For this comparison I took 8 crystals that contain iron and calculated their degree of spin polarisation near the Fermi level and maximum atomic spin moment with PBE, using FLEUR. The mean atomic mass in the table follows from the formula alone, not from any calculation.

| crystal | structure | degree of spin polarisation (%) | max. spin moment of an atom (μB) | mean atomic mass (u) |
|---|---|---|---|---|
| Fe4Si3Ge | R3 | 24 | 0.891 | 47.53 |
| FeCu2Sn | Amm2 | 33 | 2.395 | 75.41 |
| SrZrFe4 | F-43m | 45 | 2.180 | 67.04 |
| Zn2FeRu3Ge2 | I4mm | 60 | 2.131 | 79.38 |
| FeNi3 | Cu3Au type | 61 | 2.930 | 57.98 |
| Fe2Co3Ni | Cm | 68 | 2.662 | 57.86 |
| GaFe2Cu2Ag3 | Pmmm | 69 | 2.702 | 79.01 |
| ZnFeCoSi | F-43m | 71 | 2.485 | 52.06 |

The highest degree of spin polarisation near the Fermi level in the table belongs to ZnFeCoSi, at 71 %, and the lowest to Fe4Si3Ge, at 24 %. I see a general tendency for the maximum atomic spin moment to be larger when the degree of spin polarisation near the Fermi level is higher. It is a tendency, not a law.

ZnFeCoSi and FeNi3 break the pattern. With 71 %, ZnFeCoSi has the higher degree of spin polarisation near the Fermi level (against 61 % for FeNi3), while its maximum atomic spin moment of 2.485 μB is smaller than the 2.930 μB of FeNi3. A further case is Zn2FeRu3Ge2 compared with FeCu2Sn. Here Zn2FeRu3Ge2 has the higher degree of spin polarisation near the Fermi level (60 %, against 33 % for FeCu2Sn), and still its maximum atomic spin moment of 2.131 μB is smaller than the 2.395 μB I obtained for FeCu2Sn.